### Calculated density and shear modulus of crystals of space group Cm

This table collects calculated density and shear modulus for 8 crystals of space group Cm, obtained with MACE-MPA-0 in MACE 0.3.16.

```
crystal       density (g/cm³)  shear modulus (GPa)
Ta3V3B8                  9.69                  221
Hf2Ti2NbN5               9.47                  116
Zr2HfSi2GeN8             5.95                   72
LuGa2InO6                7.02                   56
Sc3Al2GaN6               3.77                   55
ScGaInN3                 5.36                   50
Al4In2As3N3              4.70                   35
Ca2Mg4Bi3As              5.06                   22
```

As a tendency, the density increases with the shear modulus. Sc3Al2GaN6 and Ca2Mg4Bi3As are one exception to this tendency: Sc3Al2GaN6 has the higher shear modulus (55 GPa against 22 GPa), yet its density is lower (3.77 g/cm³ against 5.06 g/cm³).